What follows is a table of degree of spin polarisation near the Fermi level and maximum atomic spin moment for 14 crystals of three elements, all of it calculated with PBE+U in GPAW. Before these calculations, I had relaxed the crystal structures with PBEsol.

```
crystal                    degree of spin polarisation (%)  max. spin moment of an atom (μB)
VGaSe4 (Cmmm)                                        13.74                              1.69
BaFeO3 (P6_3/mmc)                                    79.73                              3.51
NbVO4 (Cmmm)                                         75.13                              1.69
CaCoO3 (cubic perovskite)                            71.19                              2.19
LaFeO3 (cubic perovskite)                             5.19                              4.20
CdCoO3 (P4/mmm)                                      59.50                              1.98
TaVSe5 (I4mm)                                        46.39                              1.85
MgCoO3 (cubic perovskite)                            77.16                              2.08
SrCoO3 (cubic perovskite)                            57.83                              2.60
FeNi2O3 (P-3m1)                                      99.23                              3.67
Ni2NF (R3m)                                          54.38                              1.60
TiNbO4 (I-4m2)                                       56.37                              0.34
MnZnO2 (P3m1)                                        70.31                              4.47
TlCuF4 (R-3m)                                        70.83                              0.57
```

- If I sort the table by maximum atomic spin moment, MnZnO2 comes out on top at 4.47 μB and TiNbO4 at the bottom at 0.34 μB.
- There is no obvious pattern connecting the maximum atomic spin moment with the degree of spin polarisation near the Fermi level in this set.
- The 3 crystals that contain iron have a mean maximum atomic spin moment of 3.79 μB, the others one of 1.91 μB.